Change in volume per atom and distance to the site's neighbours across point defects in crystals that contain indium

We look at 6 point defects in crystals that contain indium. Their change in volume per atom and distance to the site's neighbours were calculated with SevenNet-l3i5. The code was SevenNet.

<table>
<tr><th>crystal</th><th>crystal structure</th><th>defect</th><th>change in volume (%)</th><th>mean distance to neighbours (Å)</th></tr>
<tr><td>In2O3</td><td>R-3c</td><td>Sn-doped, cell of 30 atoms</td><td>0.467</td><td>2.1456</td></tr>
<tr><td>InP</td><td>zinc blende</td><td>Co-doped, cell of 32 atoms</td><td>-4.071</td><td>2.1726</td></tr>
<tr><td>In2TeC</td><td>R3m</td><td>25% Zn</td><td>2.123</td><td>2.2447</td></tr>
<tr><td>Ga3In2P5</td><td>Cm</td><td>16.7% Pb</td><td>4.112</td><td>2.6681</td></tr>
<tr><td>InTe</td><td>I4/mcm</td><td>6.25% Br</td><td>1.402</td><td>2.7843</td></tr>
<tr><td>Zr2InC</td><td>P6_3/mmc</td><td>12.5% Al</td><td>-0.661</td><td>3.2624</td></tr>
</table>

The change in volume per atom ranges from -4.071 % for Co-doped InP to 4.112 % for Ga3In2P5 with 16.7% Pb. Sorting by distance to the site's neighbours gives no clear order in change in volume per atom. The two look unrelated in this set. Sn-doped In2O3 and Co-doped InP have nearly the same distance to the site's neighbours: 2.1456 Å and 2.1726 Å. Their change in volume per atom differs clearly: 0.467 % against -4.071 %.